PBE+rVV10L calculations performed in VASP provide the formation energy and mean nearest-neighbour distance of the 9 crystals of space group P-6m2 collected here. The mean atomic mass is included for reference. It is derived from the formula rather than from the calculations.

```
crystal     formation energy (eV/atom)  mean atomic mass (u)  mean nearest-neighbour distance (Å)
B2PN                            0.1420                  16.7                                 1.69
B2AsN                           0.7053                  27.6                                 1.76
B2SbN                           1.6174                  39.3                                 1.94
ZrWS4                          -1.0727                  67.2                                 2.50
WMoS4                          -0.9315                  68.0                                 2.41
TaNbP2                         -0.9965                  84.0                                 2.54
TiMoTe2Se2                     -0.5664                  92.8                                 2.66
WMoTe2Se2                      -0.3396                 115.5                                 2.64
Ba2Ag2BiAs                     -0.7094                 129.1                                 3.03
```

The largest mean nearest-neighbour distance in the table belongs to Ba2Ag2BiAs (3.03 Å), the smallest mean nearest-neighbour distance to B2PN (1.69 Å). A larger mean nearest-neighbour distance is, for most entries, accompanied by a higher mean atomic mass. Compared with WMoS4, ZrWS4 combines a larger mean nearest-neighbour distance (2.50 Å versus 2.41 Å) with a lower mean atomic mass (67.2 u versus 68.0 u), contrary to the tendency stated above. Descending the group gives B2PN 1.69 Å, B2AsN 1.76 Å, B2SbN 1.94 Å, that is, a mean nearest-neighbour distance that grows with every step.

These calculations say nothing about whether all of the crystals can be made, and some exist only on paper.